## Table of single layers with their computed work function and maximum atomic spin moment

The table below lists 11 single layers with their work function and maximum atomic spin moment. All of these values come from LDA calculations run in SIESTA. One thing to keep in mind is that the structures were relaxed with PBE+D3(BJ) before these calculations were done.

```
crystal,work function (eV),max. spin moment of an atom (μB)
CrCo3O8,7.83,1.17
Mn2FeO6,7.54,2.72
VSn4S10,6.22,0.94
VSnS4,6.16,0.66
HfVS4,6.02,0.96
Hf2VSe6,5.76,1.19
HfVSe4,5.56,1.17
Ni3CuI8,5.35,1.09
Ta3VSe8,5.21,0.59
VBrO,5.04,1.92
HfVTe4,5.01,1.59
```

The work function spans from 5.01 eV for HfVTe4 up to 7.83 eV for CrCo3O8. Knowing the maximum atomic spin moment of a crystal here doesn't let you guess its work function. There is no clear pattern between them. Take CrCo3O8 and Hf2VSe6, with maximum atomic spin moment values of 1.17 μB and 1.19 μB. Those are nearly the same, but the work function comes out as 7.83 eV for CrCo3O8 and 5.76 eV for Hf2VSe6. A quick split helps here: the 8 crystals that contain vanadium come to 5.62 eV in mean work function, the others to 6.91 eV.